Crystals of three elements: calculated mean nearest-neighbour distance, band gap and transverse speed of sound

Calculated values of the mean nearest-neighbour distance, band gap and transverse speed of sound are reported for 10 crystals of three elements. VASP was used throughout, with PBEsol as the method.

```
crystal  structure  mean nearest-neighbour distance (Å)  band gap (eV)  transverse speed of sound (km/s)
TiNbCo6      P-6m2                                2.437          0.000                             3.643
ZrCrN2      P4/mmm                                2.177          0.000                             4.798
LaSn2Pb     P4/mmm                                3.382          0.000                             1.817
PdPtSi2     Pmn2_1                                2.425          0.000                             2.739
CsAlSe2      Fd-3m                                2.843          0.560                             1.355
Mg6As3P       R-3m                                2.615          0.612                             3.444
HfPN3         Amm2                                1.729          0.767                             3.338
Ba2TeS5       Cmm2                                2.506          0.973                             2.456
Al2GaP3       P3m1                                2.363          1.426                             4.036
In2CdS4        I-4                                2.482          1.458                             1.907
```

The highest transverse speed of sound in the table is found for ZrCrN2 (4.798 km/s), and the lowest for CsAlSe2 (1.355 km/s). A tendency for the mean nearest-neighbour distance to be smaller in crystals whose transverse speed of sound is higher can be seen in the table. This tendency does not hold for TiNbCo6 and HfPN3. Although TiNbCo6 has the higher transverse speed of sound of the two (3.643 km/s against 3.338 km/s), its mean nearest-neighbour distance, 2.437 Å, is larger than that of HfPN3, 1.729 Å.